Densities of states near the Fermi level: calculated values for crystals of four elements

The table lists the densities of states near the Fermi level of 19 crystals of four elements, calculated with PBEsol in Quantum ESPRESSO 7.5. The structures used here come from an earlier relaxation with LDA. The mean atomic mass is not a calculated result. It follows directly from the chemical formula.

```
crystal     structure  mean atomic mass (u)  DOS within 0.2 eV of the Fermi level (states/eV per atom)
GaInSbAs          R3m                  95.3                                                      0.088
Zr2Hf2C3N         R3m                  73.7                                                      0.160
Sr2ZrNbO6      P4/mmm                  45.5                                                      0.229
In2CuAgPt4     P4/mmm                 147.7                                                      0.239
Hg2SnTeSe2     I4/mmm                 134.2                                                      0.296
InAgAuPd        F-43m                 131.5                                                      0.314
Li4HgRh2Si        R3m                  57.8                                                      0.383
LiCdAu2Pd4       Pmmm                 117.4                                                      0.409
Na4HgRh2Si        R3m                  65.8                                                      0.413
CaFe2AsP         I4mm                  51.5                                                      0.443
Ba2SbPS6        Fm-3m                  62.0                                                      0.451
HfTi2N2O         I4mm                  53.0                                                      0.463
LiCdAu2Pt4       Pmmm                 161.7                                                      0.498
Ag4HgRh2Si        R3m                 108.2                                                      0.506
MnCoAgSn        F-43m                  85.1                                                      0.788
Nb2PtIrMo4         Pm                 119.6                                                      1.115
Ba6ZrSnO2      P4/mmm                 106.6                                                      1.167
TaNi3CuW          R3m                 100.7                                                      1.207
TaCo3CuW          R3m                 100.9                                                      1.285
```

In this set of crystals, density of states near the Fermi level and mean atomic mass appear to be unrelated. The density of states near the Fermi level ranges from 0.088 states/eV per atom for GaInSbAs to 1.285 states/eV per atom for TaCo3CuW. The density of states near the Fermi level hardly differs between LiCdAu2Pd4 and Na4HgRh2Si, 0.409 states/eV per atom against 0.413 states/eV per atom, whereas the mean atomic mass differs clearly, 117.4 u against 65.8 u.